# Crystals of space group C2/m that contain sulfur and their calculated mean nearest-neighbour distance and density

Table 1 gives calculated values of mean nearest-neighbour distance and density for 9 crystals of space group C2/m that contain sulfur. The calculations used r2SCAN+rVV10 and were run in VASP.

| crystal | mean nearest-neighbour distance (Å) | density (g/cm³) |
|---|---|---|
| CoSbS3 | 2.315 | 4.6 |
| PtWSe2S2 | 2.443 | 8.0 |
| Ge5Se3S2 | 2.719 | 5.3 |
| CoAsS3 | 2.273 | 4.2 |
| PtWS4 | 2.405 | 7.3 |
| PtSnSe2S2 | 2.479 | 6.3 |
| CoBiS3 | 2.312 | 5.5 |
| CoPS3 | 2.115 | 3.6 |
| MnPS4 | 2.091 | 2.9 |

Of the crystals listed, PtWSe2S2 has the highest density, at 8.0 g/cm³. The lowest density belongs to MnPS4, at 2.9 g/cm³. Where the mean nearest-neighbour distance is larger, the density is usually higher as well. Ge5Se3S2 runs against this tendency when compared with PtWS4. Its mean nearest-neighbour distance is larger, with 2.719 Å as opposed to 2.405 Å. Its density, however, is lower, with 5.3 g/cm³ as opposed to 7.3 g/cm³. The mean density is 7.2 g/cm³ over the 3 crystals that contain platinum. Over all other crystals it is 4.3 g/cm³.